# Young's modulus and maximum zone-centre phonon frequency without LO shift for a set of crystals of space group R3m that contain antimony

Consider 11 crystals of space group R3m that contain antimony. For each of them, Young's modulus and maximum zone-centre phonon frequency without LO shift were calculated with PET-OMat-S, using UPET 0.3.1, and the results are collected in the table.

| crystal | Young's modulus (GPa) | max. phonon at Γ, no LO shift (cm⁻¹) |
|---|---|---|
| B7Sb2As2P3 | 255 | 770 |
| Y2Ni2BiSb | 135 | 191 |
| Y2Pt2BiSb | 121 | 190 |
| Y2Pd2BiSb | 106 | 174 |
| Al4BSb2As3 | 78 | 593 |
| Ga5Sb3AsP | 77 | 327 |
| Al3In2Sb4P | 59 | 404 |
| Ga2In2Sb3As | 58 | 228 |
| AlGaIn2Sb4 | 54 | 300 |
| GaInSb2 | 52 | 193 |
| GaIn4Sb5 | 46 | 191 |

Within this table, maximum zone-centre phonon frequency without LO shift and Young's modulus show no clear relation.